### Results for point defects in crystals that contain germanium: gap between filled and empty levels and maximum atomic spin moment

This table contains gap between filled and empty levels and maximum atomic spin moment of 8 point defects in crystals that contain germanium. The values come from AM05 calculations run in VASP. Prior to these calculations, all structures had been relaxed with PBEsol.

```
crystal     crystal structure                                      defect  gap between filled and empty levels (eV)  max. spin moment of an atom (μB)
Si2GeN4                P2_1/m            N interstitial, cell of 29 atoms                                     0.804                              0.54
Si3Ge3N8                   R3                   C-doped, cell of 28 atoms                                     0.609                              0.33
GeSn3O8                  Immm                   N-doped, cell of 24 atoms                                     0.527                              0.56
In2SiGeO7                  Cm                  Al-doped, cell of 44 atoms                                     0.264                              0.33
Ge2SiN4                    Pm                                     12.5% O                                     0.000                              0.30
ZrHfGeSnO8                I-4                  Al-doped, cell of 48 atoms                                     0.000                              0.10
Si2GeO6                    C2                                      25% Al                                     0.000                              0.22
Hf2SiGeO8               I-4m2  Hf vacancy (site 2 of 2), cell of 47 atoms                                     0.000                              0.32
```

Separating the 5 crystals that contain oxygen from the others gives mean gaps between filled and empty levels of 0.158 eV and 0.471 eV, respectively. A larger gap between filled and empty levels mostly goes with a larger maximum atomic spin moment in this table. The tendency does not hold for the N interstitial in Si2GeN4 compared with N-doped GeSn3O8. With gap between filled and empty levels values of 0.804 eV and 0.527 eV, their maximum atomic spin moments are 0.54 μB and 0.56 μB, so the maximum atomic spin moment of the N interstitial in Si2GeN4 is smaller.